We calculate the maximum atomic spin moments of 13 crystals that contain strontium with PBE+U, using VASP, and collect the results in the table below. The mean atomic mass does not come from the calculations. It follows from the formula.

```
crystal	structure	max. spin moment of an atom (μB)	mean atomic mass (u)
SrMn2NiO6	C2/m	3.60	35.22
Sr2V2CrO9	Cc	1.05	33.79
SrVMn2O6	C2/m	4.03	34.44
Sr2GdIrO6	R-3	6.83	62.07
Ba2SrNi2O6	I4/mmm	1.56	52.33
Sr3InCoO6	R-3c	0.00	48.42
SrGdMn2O5	I4/mmm	6.82	48.30
Sr2ScVO5	Ima2	1.88	39.01
SrMn2P2O10	Fddd	3.72	27.96
SrGdBi3	Pnna	6.94	174.36
Sr4MnIrO8	P4/mmm	3.42	51.83
Sr2NiAsO6	Fm-3m	1.79	40.48
SrNb2Fe2O9	Aea2	4.21	37.79
```

The maximum atomic spin moment is largest for SrGdBi3, at 6.94 μB, and smallest for Sr3InCoO6, at 0.00 μB. For these crystals, knowing the maximum atomic spin moment tells us little about the mean atomic mass.